# Crystals that contain nickel, calculated densities of states near the Fermi level

Calculated densities of states near the Fermi level of 10 crystals that contain nickel (PBEsol, GPAW). Geometries come from a prior relaxation with PBE. The mean atomic mass requires no calculation, only the formula.

| crystal | structure | DOS within 0.2 eV of the Fermi level (states/eV per atom) | mean atomic mass (u) |
|---|---|---|---|
| CoNiSiGe | Pm | 0.362 | 54.6 |
| ZrHfNiP | Pm | 0.678 | 89.8 |
| Co3NiSn4 | R3 | 0.490 | 88.8 |
| Ni3Pd2PtSi2 | Pm | 0.497 | 80.0 |
| NiPdSi2 | P2_1/m | 0.324 | 55.3 |
| NbNiRuSi2 | I-4m2 | 0.567 | 61.8 |
| Cd3NiS4 | Amm2 | 0.431 | 65.5 |
| Ni2SiGe | Pmc2_1 | 0.274 | 54.5 |
| RbScNiN2 | P-4m2 | 0.195 | 43.4 |
| NiB | Pnma | 0.415 | 34.8 |

At 0.678 states/eV per atom, the density of states near the Fermi level of ZrHfNiP is the highest density of states near the Fermi level in the table. At 0.195 states/eV per atom, that of RbScNiN2 is the lowest density of states near the Fermi level. Crystals with a higher density of states near the Fermi level mostly have a higher mean atomic mass. The trend does not hold for NbNiRuSi2 and Co3NiSn4. NbNiRuSi2 has the higher density of states near the Fermi level, 0.567 states/eV per atom against 0.490 states/eV per atom, but its mean atomic mass is lower, 61.8 u against 88.8 u. The tendency fails for NiB and NiPdSi2 too: although the density of states near the Fermi level of NiB (0.415 states/eV per atom) is higher than that of NiPdSi2 (0.324 states/eV per atom), its mean atomic mass (34.8 u) is lower than that of NiPdSi2 (55.3 u).